# Computed effective hole mass, effective electron mass and band gap of crystals of space group Cm that contain tellurium

VASP was used to compute the effective hole mass, effective electron mass and band gap of 12 crystals of space group Cm that contain tellurium with PBEsol. The table collects the results.

```
crystal,hole mass (mₑ),electron mass (mₑ),band gap (eV)
Mg3Cd4Te6Se,0.27,0.1,1.20
Zn3CdTeSe2S,0.22,0.1,0.79
Zn3HgTe4,0.14,0.1,0.57
Mg5Zn3TeSeS6,0.47,0.2,1.29
Mg2CdHgTe4,0.24,0.1,0.95
ZnCdTe2,0.19,0.1,0.85
Zn2Cd2Te3S,0.16,0.1,0.48
Mg2ZnCd3Te2Se4,0.28,0.1,0.78
Zn3CdTe4,0.17,0.1,0.96
Mg3CdTe4,0.36,0.2,1.76
MnCd2Te3,0.30,0.1,1.08
Mg3ZnTe4,0.41,0.2,1.63
```

- Mg5Zn3TeSeS6 has the largest effective hole mass in the table, at 0.47 mₑ. Zn3HgTe4 has the smallest, at 0.14 mₑ.
- Crystals with a larger band gap mostly have a larger effective hole mass as well. The rule is not strict, though.
- Zn3CdTe4 and Mg2ZnCd3Te2Se4 go against the trend. The band gap is 0.96 eV for Zn3CdTe4 and 0.78 eV for Mg2ZnCd3Te2Se4. But the effective hole mass is 0.17 mₑ for Zn3CdTe4 and 0.28 mₑ for Mg2ZnCd3Te2Se4, so it is smaller for Zn3CdTe4.
- Mg3CdTe4 breaks the pattern too when set beside Mg5Zn3TeSeS6. It has the larger band gap of the two, 1.76 eV against 1.29 eV. Its effective hole mass of 0.36 mₑ is still smaller than the 0.47 mₑ found for Mg5Zn3TeSeS6.
- On average, the effective hole mass is 0.34 mₑ for the 6 crystals that contain magnesium, and 0.20 mₑ for the others.